## Results for crystals that contain selenium: effective electron mass, volume per atom and formation energy

This entry records the effective electron mass, volume per atom and formation energy of 7 crystals that contain selenium. The values came from PBE+D3(BJ) calculations run in GPAW 26.7.0. The mean atomic mass in the table was not calculated in these runs. It follows from the formula. Whether every one of these crystals can actually be made was not settled by the calculations, and some are known only on paper.

```
crystal     structure  electron mass (mₑ)  volume per atom (Å³)  mean atomic mass (u)  formation energy (eV/atom)
Al2SeS           P3m1                0.53                22.995                    41                      -0.779
Se5S4              P1                0.22                23.587                    58                      -0.009
Ga3Se2S            Cm                0.14                23.609                    67                      -0.617
Al2Tl2Se3S       P3m1                0.10                26.159                    91                      -0.412
Al4Te2SeS          P3                0.55                26.465                    59                      -0.483
GaIn5Se6           Cm                0.07                28.257                    93                      -0.492
CdPbTeSe         Pmm2                0.28                36.961                   132                      -0.280
```

The volume per atom ranged from 22.995 Å³ for Al2SeS up to 36.961 Å³ for CdPbTeSe. Crystals with a larger volume per atom mostly had a higher mean atomic mass as well. Against this tendency, the mean atomic mass of Al4Te2SeS (59 u) was lower than that of Ga3Se2S (67 u), even though Al4Te2SeS had the larger volume per atom (26.465 Å³ against 23.609 Å³).